For 12 films with (010) faces, we calculated the electron affinity, ionisation energy and minimum direct gap. The calculations used PBE0@PBE and were carried out in GPAW. Before these calculations, the structures had already been relaxed with PBE.

```
crystal          crystal structure                     film  electron affinity (eV)  ionisation energy (eV)  minimum direct gap (eV)
YF3(010)                      Pnma                    3.5 Å                     1.5                    11.4                      9.9
SiO2(010)                   Pna2_1                   17.8 Å                     3.4                     9.9                      6.5
SiGeO4(010)                   Cmmm                   12.4 Å                     4.8                     9.6                      4.8
MgBe3O4(010)                    Cm                    7.1 Å                     1.3                     7.6                      6.3
LiInSe2(010)                Pna2_1                    4.3 Å                     3.4                     7.2                      3.9
Mg2CdO3(010)                  Immm                    6.7 Å                     2.7                     6.6                      4.0
Ga2Se3(010)                      –  12 Å, Se at the surface                     3.6                     6.4                      2.8
InAlN2(010)                 Pmc2_1                   11.6 Å                     3.7                     6.3                      2.8
AlGa2InP4(010)                  Cm                    5.9 Å                     4.3                     6.2                      2.0
AlGa4As5(010)                   Cm                    6.1 Å                     4.2                     5.8                      2.1
Na2Bi2TeS3(010)                 Cm                    8.3 Å                     2.7                     5.6                      3.1
ZrO2(010)                   P2_1/c                    7.9 Å                     1.0                     5.3                      4.3
```

In most cases, the crystals with the larger minimum direct gap also show the higher ionisation energy. ZrO2(010) and Ga2Se3(010) break the pattern. The minimum direct gap of ZrO2(010), 4.3 eV, is larger than the 2.8 eV of Ga2Se3(010). Even so, its ionisation energy is lower: 5.3 eV against 6.4 eV. YF3(010) has the largest minimum direct gap in the table. The smallest belongs to AlGa2InP4(010).